The table lists change in volume per atom, maximum gap near the Fermi level and distance to the site's neighbours for 7 point defects in crystals that contain sulfur, calculated with PBE+D3(BJ) in GPAW.

<table>
<tr><th>crystal</th><th>crystal structure</th><th>defect</th><th>change in volume (%)</th><th>max. gap near the Fermi level (eV)</th><th>mean distance to neighbours (Å)</th></tr>
<tr><td>MoS2</td><td>P6_3/mmc</td><td>12.5% Nb, +1% biaxial strain in the (0001) plane</td><td>-1.036</td><td>0.5</td><td>2.43</td></tr>
<tr><td>PtSnS4</td><td>P2/m</td><td>Nb-doped, cell of 24 atoms</td><td>-1.787</td><td>0.3</td><td>2.49</td></tr>
<tr><td>WSeS</td><td>P3m1</td><td>As-doped, cell of 36 atoms</td><td>-0.113</td><td>0.4</td><td>2.55</td></tr>
<tr><td>ZrHfS4</td><td>P2/m</td><td>Sb-doped, cell of 24 atoms</td><td>0.899</td><td>0.8</td><td>2.60</td></tr>
<tr><td>Mo2Se3S</td><td>P3m1</td><td>Br-doped, cell of 24 atoms</td><td>1.290</td><td>0.5</td><td>2.62</td></tr>
<tr><td>WMo3S8</td><td>P-6m2</td><td>4.17% Br</td><td>0.733</td><td>0.3</td><td>2.63</td></tr>
<tr><td>Hf2TiS6</td><td>C2/m</td><td>Bi-doped, cell of 36 atoms</td><td>2.303</td><td>0.5</td><td>2.74</td></tr>
</table>

The change in volume per atom ranges from -1.787 % for Nb-doped PtSnS4 to 2.303 % for Bi-doped Hf2TiS6. Where the change in volume per atom is larger, the distance to the site's neighbours is mostly larger as well. The trend does not hold for MoS2 with 12.5% Nb and Nb-doped PtSnS4. With -1.036 % against -1.787 %, the change in volume per atom of MoS2 with 12.5% Nb is larger, while its distance to the site's neighbours, 2.43 Å against 2.49 Å, is smaller.